This table gathers calculated values of formation energy, band gap, density and volume per atom for 13 crystals that contain hydrogen. The calculations used PBEsol and were run in VASP.

| crystal | formation energy (eV/atom) | band gap (eV) | density (g/cm³) | volume per atom (Å³) |
|---|---|---|---|---|
| YHF2 (P4/mmm) | −2.8163 | 3.90 | 2.7 | 19.775 |
| Sr4H4BrCl3 (I4mm) | −1.5984 | 3.74 | 3.9 | 19.393 |
| Na2AsPH8O10 (Pm) | −1.5070 | 4.29 | 2.4 | 9.924 |
| Na2InH4IO4 (P4/nmm) | −1.3319 | 3.12 | 3.4 | 14.305 |
| Li4HN (I4_1/a) | −0.4379 | 1.92 | 1.3 | 9.469 |
| LaAlH6 (R-3m) | −0.3862 | 2.35 | 3.8 | 9.334 |
| Mg2FeH6 (Fm-3m) | −0.3818 | 1.77 | 2.9 | 7.066 |
| Na3LiH4 (Pm-3m) | −0.2297 | 3.40 | 1.3 | 12.462 |
| Cs2ScInH6 (Fm-3m) | −0.1472 | 0.97 | 3.9 | 18.355 |
| Al3GaH12 (R-3m) | 0.0417 | 1.89 | 1.5 | 11.644 |
| TiZnH6 (R-3m) | 0.1908 | 0.00 | 4.0 | 6.260 |
| ZnGeH6 (R-3) | 0.2804 | 0.00 | 2.9 | 10.200 |
| CdPb2H6 (I4/mmm) | 0.3932 | 0.00 | 8.1 | 12.107 |

For the 3 crystals that contain sodium, the band gap averages 3.60 eV. The other crystals average 1.65 eV. Crystals with a larger band gap tend to have a lower formation energy. Na3LiH4 and Li4HN go against this trend: Na3LiH4 has the larger band gap of the two (3.40 eV against 1.92 eV), yet its formation energy is higher (−0.2297 eV/atom against −0.4379 eV/atom).